For this exercise we take 7 crystals that contain titanium and tabulate their effective electron mass, minimum direct gap and mean nearest-neighbour distance, values that were calculated with PBEsol using VASP. Only the mean atomic mass does not stem from the calculations, since the formula already determines it.

| crystal | structure | electron mass (mₑ) | mean atomic mass (u) | minimum direct gap (eV) | mean nearest-neighbour distance (Å) |
|---|---|---|---|---|---|
| BaSr2Ti3O9 | P-3m1 | 0.5 | 40 | 2.0 | 2.1182 |
| TiSiO4 | Ima2 | 4.8 | 23 | 3.7 | 1.6811 |
| SrCa2Ti3O9 | Amm2 | 0.7 | 30 | 2.3 | 2.0002 |
| BaSr2Ti3O9 | Cmmm | 0.5 | 40 | 2.0 | 2.1144 |
| Sr3HfTi2O9 | P4/mmm | 0.6 | 45 | 2.1 | 2.1197 |
| Ba2HfTiO6 | P4mm | 0.6 | 60 | 2.5 | 2.1378 |
| CaTiMoO6 | P312 | 2.4 | 31 | 2.8 | 1.9680 |

The mean nearest-neighbour distance is largest for Ba2HfTiO6, at 2.1378 Å, and smallest for TiSiO4, at 1.6811 Å. Broadly speaking, the crystals with a larger mean nearest-neighbour distance are also those with a higher mean atomic mass, though the link is a tendency rather than a rule. SrCa2Ti3O9 and CaTiMoO6 go against this tendency. SrCa2Ti3O9 has the larger mean nearest-neighbour distance (2.0002 Å against 1.9680 Å), yet its mean atomic mass is lower: 30 u against 31 u. A similar mean nearest-neighbour distance does not guarantee a similar mean atomic mass. For Sr3HfTi2O9 and Ba2HfTiO6 the mean nearest-neighbour distance is 2.1197 Å and 2.1378 Å, but the mean atomic mass is 45 u and 60 u.